The table lists gap between filled and empty levels and maximum atomic spin moment for 10 point defects in crystals that contain oxygen. All values were calculated with HSE06 in the unnamed plane-wave code. The crystal structures had been relaxed with a different method, r2SCAN, before these calculations.

```
crystal      crystal structure                                      defect  gap between filled and empty levels (eV)  max. spin moment of an atom (μB)
GaBO3                     R-3c                  Ge-doped, cell of 40 atoms                                     1.336                             0.268
Na2H6SeSO10                 P1                  Hg-doped, cell of 40 atoms                                     1.316                             0.284
Ge2SnO6                   C2/c                  Ga-doped, cell of 36 atoms                                     0.599                             0.348
CsIO3                      R3m            I interstitial, cell of 36 atoms                                     2.155                             0.354
Ba3MgTaNbO9               P3m1  Ba vacancy (site 2 of 3), cell of 29 atoms                                     0.000                             0.452
Ba4Zr3O10               I4/mmm                  Cs-doped, cell of 34 atoms                                     0.000                             0.467
Sc2GaInO6                   R3  Sc vacancy (site 2 of 2), cell of 39 atoms                                     1.662                             0.665
BiVO4                   I4_1/a                  Zr-doped, cell of 24 atoms                                     1.800                             0.786
Ca2SnO4                   Pbam                   C-doped, cell of 56 atoms                                     2.558                             1.206
NiMoO4                    P2/c                  Ga-doped, cell of 24 atoms                                     0.263                             1.726
```

The gap between filled and empty levels and the maximum atomic spin moment vary independently of each other in this set, as far as can be seen.